Listed below are 7 crystals that contain gold. Their volume per atom, formation energy and density of states near the Fermi level were calculated in Quantum ESPRESSO 7.5 with PBEsol.

| crystal | volume per atom (Å³) | formation energy (eV/atom) | DOS within 0.2 eV of the Fermi level (states/eV per atom) |
|---|---|---|---|
| Ti3Au (Cu3Au type) | 16.21 | -0.272 | 1.58 |
| In2Ni3Au (I4mm) | 15.54 | -0.049 | 0.66 |
| NiAu2Sn (Heusler) | 16.46 | 0.044 | 0.59 |
| NiAuO2 (P6_3/mmc) | 11.15 | -0.603 | 0.57 |
| AuO2 (I4_1/amd) | 13.68 | 0.227 | 0.38 |
| GaAuBrN (R3m) | 17.33 | 0.154 | 0.37 |
| MgAuAs (P6_3mc) | 19.18 | -0.348 | 0.20 |

AuO2 has the highest formation energy (0.227 eV/atom), and NiAuO2 has the lowest formation energy (-0.603 eV/atom). No clear link between formation energy and density of states near the Fermi level appears here.